## Calculated mean nearest-neighbour distance and formation energy of crystals of two elements

For 15 crystals of two elements I calculated the mean nearest-neighbour distance and formation energy with PBE, using VASP, and the following table sets out the results. I have included the mean atomic mass, but it was not calculated in the same sense as the other columns. It comes from the formula alone.

| crystal | structure | mean nearest-neighbour distance (Å) | formation energy (eV/atom) | mean atomic mass (u) |
|---|---|---|---|---|
| LaBi | CsCl type | 3.51 | -0.8346 | 173.9 |
| Ta3Ge | Pm-3n | 2.66 | -0.1451 | 153.9 |
| HfSi | zinc blende | 2.62 | 0.5120 | 103.3 |
| Sc2Pb | P6_3/mmc | 3.02 | -0.3447 | 99.0 |
| CoSn2 | I4/mcm | 2.74 | -0.0518 | 98.8 |
| NbMo7 | Im-3m | 2.75 | -0.0494 | 95.6 |
| RhGe | NiAs type | 2.53 | -0.4630 | 87.8 |
| Ni3Rh5 | Cmm2 | 2.59 | 0.0392 | 86.3 |
| FeSe2 | Pnnm | 2.37 | -0.3596 | 71.3 |
| CaGa4 | C2/m | 2.69 | -0.3646 | 63.8 |
| Ge5C3 | Amm2 | 1.99 | 0.8619 | 49.9 |
| Ni2Si | P6_3/mmc | 2.34 | -0.5048 | 48.5 |
| MoO3 | P4/nmm | 1.81 | -1.9643 | 36.0 |
| VO2 | Pnma | 1.80 | -2.3996 | 27.6 |
| TiO2 | P2_1/c | 1.92 | -3.0084 | 26.6 |

On the whole, crystals with a larger mean nearest-neighbour distance also have a higher mean atomic mass, though the rule is not strict. Compare NbMo7 and Ta3Ge. The mean nearest-neighbour distance is 2.75 Å for NbMo7 and 2.66 Å for Ta3Ge, the mean atomic mass 95.6 u and 153.9 u. Here the crystal with the larger mean nearest-neighbour distance has the lower mean atomic mass, contrary to the trend.